## Crystals of space group Pmmm: maximum atomic spin moments from calculation

This table reports the maximum atomic spin moments of 6 crystals of space group Pmmm, calculated with LDA using GPAW 26.7.0. The geometries used here come from an earlier relaxation with PBE. The column of mean atomic masses is derived from the formulas rather than computed.

| crystal | max. spin moment of an atom (μB) | mean atomic mass (u) |
|---|---|---|
| MnFeCo2Ni2Pt2 | 3.046 | 92 |
| MnCoNiPt | 2.854 | 92 |
| FeCoNiPt | 2.801 | 92 |
| MnCoNi2 | 2.757 | 58 |
| Fe2NiPt | 2.648 | 91 |
| Fe4Co2AgAu | 2.570 | 81 |

In most cases, a larger maximum atomic spin moment goes together with a higher mean atomic mass. Compared with Fe2NiPt, MnCoNi2 has a larger maximum atomic spin moment (2.757 μB vs. 2.648 μB) and still a lower mean atomic mass (58 u vs. 91 u), contrary to the trend. Of all entries, Fe4Co2AgAu has the smallest maximum atomic spin moment at 2.570 μB, whereas MnFeCo2Ni2Pt2 reaches 3.046 μB, the largest maximum atomic spin moment listed. Splitting the table into the 3 crystals that contain manganese and the rest gives mean values of maximum atomic spin moment of 2.886 μB and 2.673 μB, respectively.